Listed below are 7 crystals of space group C2/m together with their density, volume per atom and minimum direct gap. The values come from PBEsol calculations performed in VASP 6.6.1. The mean atomic mass requires no calculation beyond the chemical formula of each crystal.

```
crystal    density (g/cm³)  volume per atom (Å³)  mean atomic mass (u)  minimum direct gap (eV)
Si2C3                 3.11                   9.8                 18.44                     1.29
KCu3S2                4.73                  17.2                 48.98                     0.51
Ga2AsP                4.73                  21.5                 61.34                     0.63
Zr3Ti2O10             5.65                  10.4                 35.29                     2.50
Ag2CO3                6.05                  12.6                 45.96                     0.29
La2YAg3O6             6.06                  18.0                 65.53                     3.05
AlGaInN3              6.94                  10.1                 42.26                     1.51
```

The largest volume per atom in the table belongs to Ga2AsP (21.5 Å³), and the smallest to Si2C3 (9.8 Å³). Taken as a whole, the entries with a larger volume per atom also show a higher mean atomic mass in most cases. The trend does not hold for Ga2AsP and La2YAg3O6. Although the volume per atom of Ga2AsP is larger (21.5 Å³ compared with 18.0 Å³), its mean atomic mass of 61.34 u is lower than the 65.53 u of La2YAg3O6.